**Table of calculated minimum direct gaps for crystals of three elements**

The table below lists the minimum direct gaps of 11 crystals of three elements, calculated at the DSH level with the unnamed plane-wave code. Structural relaxation preceded these calculations and was done with r2SCAN. The mean atomic mass is not a calculated result but follows directly from the chemical formula.

| crystal | structure | mean atomic mass (u) | minimum direct gap (eV) |
|---|---|---|---|
| TaCd2N3 | C2/m | 75 | 2.2 |
| ZnCd3S4 | I-42m | 66 | 2.8 |
| BiFeO3 | R3c | 63 | 4.1 |
| AlCuSe2 | P6_3/mmc | 62 | 2.6 |
| CrBiO3 | R3c | 62 | 4.2 |
| BeCd3S4 | I-42m | 59 | 3.2 |
| Mg2TaN3 | C2/m | 45 | 2.8 |
| AlCuS2 | P6_3/mmc | 39 | 3.3 |
| CdCN2 | R-3m | 38 | 4.5 |
| ZnGeO3 | R-3 | 37 | 6.0 |
| AlCuO2 | P6_3/mmc | 31 | 5.0 |

- The largest minimum direct gap in the table is found for ZnGeO3, at 6.0 eV, and the smallest for TaCd2N3, at 2.2 eV.
- In general, a higher mean atomic mass goes along with a smaller minimum direct gap in this set.
- This trend does not hold for every pair, however. Of BiFeO3 and Mg2TaN3, BiFeO3 has the higher mean atomic mass (63 u against 45 u), yet its minimum direct gap (4.1 eV) is larger than that of Mg2TaN3 (2.8 eV).
- Averaged over the 4 crystals that contain oxygen, the minimum direct gap is 4.8 eV, compared with 3.1 eV for the others.
- The series AlCuO2 5.0 eV, AlCuS2 3.3 eV, AlCuSe2 2.6 eV shows a minimum direct gap that decreases with every step down the group of the changing element.